Longitudinal speed of sound, bulk modulus, elastic constant C44 and volume per atom for a set of crystals of space group P4mm

The following values of longitudinal speed of sound, bulk modulus, elastic constant C44 and volume per atom were computed for 9 crystals of space group P4mm. All calculations were performed with SevenNet-0 in SevenNet.

\begin{tabular}{lrrrr}
\hline
crystal & longitudinal speed of sound (km/s) & bulk modulus (GPa) & C44 (GPa) & volume per atom (Å³) \\
\hline
NiAgRu2 & 4.748 & 189.6 & 71.10 & 14.12 \\
ScTaMnCo & 4.748 & 182.4 & 19.27 & 14.39 \\
HfTiTaCo9 & 4.824 & 179.0 & 77.41 & 12.17 \\
Al3CoNiPt & 4.915 & 169.2 & 40.86 & 12.85 \\
Fe2Co3Ni3 & 4.928 & 153.1 & 72.75 & 11.05 \\
ZnCrAlFe & 5.010 & 114.1 & 60.38 & 12.78 \\
TiAlCoIr & 5.280 & 212.6 & 72.29 & 13.42 \\
HfV3CN3 & 6.000 & 247.0 & 6.11 & 9.81 \\
Nb2Cr2CN & 6.769 & 257.4 & 62.63 & 11.31 \\
\hline
\end{tabular}

At one end of the range lies ScTaMnCo, whose volume per atom of 14.39 Å³ is the largest in the table. At the other end lies HfV3CN3, with 9.81 Å³. If the crystals are compared pairwise, the one with the higher longitudinal speed of sound mostly has the smaller volume per atom. If TiAlCoIr is compared with HfTiTaCo9, the tendency is seen to be reversed. The longitudinal speed of sound of TiAlCoIr (5.280 km/s) is higher than that of HfTiTaCo9 (4.824 km/s), whereas its volume per atom (13.42 Å³) is larger than that of HfTiTaCo9 (12.17 Å³).